We computed maximum atomic spin moment and maximum gap near the Fermi level with PBE in SIESTA 5.4.2 for 10 point defects in crystals that contain sulfur, and the table gives the results. The geometries come from an earlier relaxation with r2SCAN.

```
crystal     crystal structure                                               defect  max. spin moment of an atom (μB)  max. gap near the Fermi level (eV)
Cr2S3                     R-3                           Br-doped, cell of 30 atoms                               3.3                               0.215
Cu2ZnSnS4                 I-4                            V-doped, cell of 32 atoms                               1.4                               0.270
CrCuS2                    R3m                           Pb-doped, cell of 28 atoms                               3.0                               0.380
CrAl3Cd2S8               R-3m  S vacancy (next to 3 Al and 1 Cd), cell of 27 atoms                               2.9                               0.556
Cd5Te4S                   R3m           Cd vacancy (site 2 of 5), cell of 29 atoms                               0.0                               1.014
AgHgAsS3                   Cc                         Ag vacancy, cell of 35 atoms                               0.2                               1.218
Au2SnS3                    Cc           Au vacancy (site 2 of 2), cell of 35 atoms                               0.3                               1.256
Rb4TeS                   R-3m           Rb vacancy (4-fold site), cell of 23 atoms                               0.2                               1.920
HfS2                    I-42d                                               10% Al                               0.2                               2.125
MgS                    P6_3mc                    Mg interstitial, cell of 65 atoms                               0.0                               2.475
```

As a rule, crystals with a larger maximum gap near the Fermi level here have a smaller maximum atomic spin moment, though not every pair follows it. The tendency does not hold for the Rb vacancy in Rb4TeS compared with the Cd vacancy in Cd5Te4S. Although the maximum gap near the Fermi level of the Rb vacancy in Rb4TeS is larger, at 1.920 eV against 1.014 eV, its maximum atomic spin moment of 0.2 μB is larger than the 0.0 μB of the Cd vacancy in Cd5Te4S. A mean maximum gap near the Fermi level of 0.384 eV holds for the 3 crystals that contain chromium, while the rest average 1.468 eV.